### Calculated formation energy, density and mean nearest-neighbour distance for crystals that contain tin

For each of 8 crystals that contain tin, the table gives the formation energy, density and mean nearest-neighbour distance as calculated with r2SCAN in VASP.

```
crystal     structure  formation energy (eV/atom)  density (g/cm³)  mean nearest-neighbour distance (Å)
GeSnTeSe         P4mm                     −0.2080            5.878                                 2.79
ZnSnAsP            Cc                     −0.2652            5.041                                 2.44
Sn4PbTe4Se     I4/mmm                     −0.3360            6.646                                 3.13
Pd4GeSn         P-6m2                     −0.4226           10.746                                 2.63
SnPb3Se2S2       Pmm2                     −0.5896            7.159                                 2.86
Ti6AlSnC2       Fm-3m                     −0.6852            5.113                                 2.28
K2SnO3           Pnma                     −1.8313            3.877                                 2.22
Ba2SnO4        I4/mmm                     −2.6528            6.586                                 2.24
```

Where the formation energy is higher, the mean nearest-neighbour distance is mostly larger too. An exception to this is ZnSnAsP. Its formation energy (−0.2652 eV/atom) is higher than that of SnPb3Se2S2 (−0.5896 eV/atom), yet its mean nearest-neighbour distance (2.44 Å) is smaller than the 2.86 Å of SnPb3Se2S2.